# Table of electron affinity, ionisation energy and minimum direct gap for films with (11-20) faces

For 14 films with (11-20) faces, the table reports the electron affinity, ionisation energy and minimum direct gap as calculated with PBE in Quantum ESPRESSO.

\begin{tabular}{lrrrrr}
\hline
crystal & crystal structure & film & electron affinity (eV) & ionisation energy (eV) & minimum direct gap (eV) \\
\hline
ScAlN2(11-20) & – & 9 Å, Al at the surface & 2.8 & 3.788 & 1.38 \\
YInP2(11-20) & R-3m & 8.0 Å & 3.9 & 4.214 & 0.36 \\
ScTlS2(11-20) & P6\_3/mmc & 5.7 Å & 3.0 & 4.420 & 1.44 \\
SnPb4Se5(11-20) & R-3m & 4.4 Å & 3.3 & 4.684 & 1.44 \\
SiGe2Pb(11-20) & R3m & 4.2 Å & 4.3 & 4.691 & 0.64 \\
Al3Ga2Sb5(11-20) & R3m & 8.8 Å & 4.0 & 4.723 & 1.11 \\
Al2Ga2SbAs3(11-20) & R3m & 6.2 Å & 4.8 & 5.056 & 0.38 \\
Al3Ga2Sb4As(11-20) & R3m & 4.3 Å & 3.7 & 5.082 & 1.46 \\
Al2Ga3As4P(11-20) & R3m & 8.1 Å & 4.0 & 5.194 & 1.46 \\
ZnCdTe2(11-20) & P3m1 & 6.8 Å & 3.6 & 5.463 & 1.87 \\
AlGa2P3(11-20) & P3m1 & 5.8 Å & 5.0 & 5.532 & 0.71 \\
GaInP2(11-20) & R3m & 4.1 Å & 3.6 & 5.541 & 2.03 \\
Al2InP3(11-20) & P3m1 & 4.0 Å & 3.7 & 5.854 & 2.24 \\
SrMoGeO6(11-20) & P312 & 7.7 Å & 5.7 & 7.158 & 1.49 \\
\hline
\end{tabular}

The table places Al2InP3(11-20) at the top in minimum direct gap with 2.24 eV and YInP2(11-20) at the bottom with 0.36 eV. The table shows a tendency for the ionisation energy to be higher when the minimum direct gap is larger. ScAlN2(11-20) runs against this trend. Its minimum direct gap is larger than that of Al2Ga2SbAs3(11-20) (1.38 eV against 0.38 eV), yet its ionisation energy is lower (3.788 eV against 5.056 eV).